Calculated densities of states near the Fermi level for a set of crystals of space group R3m

For 12 crystals of space group R3m, the densities of states near the Fermi level given here were obtained from calculations with PBE, performed in PySCF. The calculations rest on crystal structures obtained beforehand by relaxation with PBEsol. The mean atomic mass given in the table is not a result of the calculations. It follows directly from the chemical formula.

| crystal | DOS within 0.2 eV of the Fermi level (states/eV per atom) | mean atomic mass (u) |
|---|---|---|
| InBP2 | 0.079 | 46.89 |
| SnGeSiC | 0.031 | 57.86 |
| GeSnPCl | 0.077 | 64.44 |
| AlInSbP | 0.076 | 73.63 |
| CdSnAsP | 0.229 | 84.25 |
| In2SbP | 0.049 | 95.59 |
| SiPbAs2 | 0.436 | 96.28 |
| TaGe2Sb | 0.547 | 111.99 |
| In2BiP | 0.154 | 117.40 |
| ZrSnTe3 | 0.262 | 118.55 |
| SiPbSb2 | 0.401 | 119.70 |
| SiPbBi2 | 0.405 | 163.31 |

A higher mean atomic mass is, for the most part, accompanied by a higher density of states near the Fermi level. A counterexample is provided by In2SbP and InBP2. With a mean atomic mass of 95.59 u, In2SbP exceeds the 46.89 u of InBP2 in this respect, yet its density of states near the Fermi level is lower: 0.049 states/eV per atom, as opposed to 0.079 states/eV per atom for InBP2. With mean atomic masses of 117.40 u and 119.70 u, In2BiP and SiPbSb2 are nearly alike in this respect. Their densities of states near the Fermi level, however, are 0.154 states/eV per atom and 0.401 states/eV per atom respectively. The density of states near the Fermi level ranges from 0.031 states/eV per atom for SnGeSiC to 0.547 states/eV per atom for TaGe2Sb. A comparison of averages gives a mean density of states near the Fermi level of 0.414 states/eV per atom for the 3 crystals that contain lead, against 0.167 states/eV per atom for all other entries.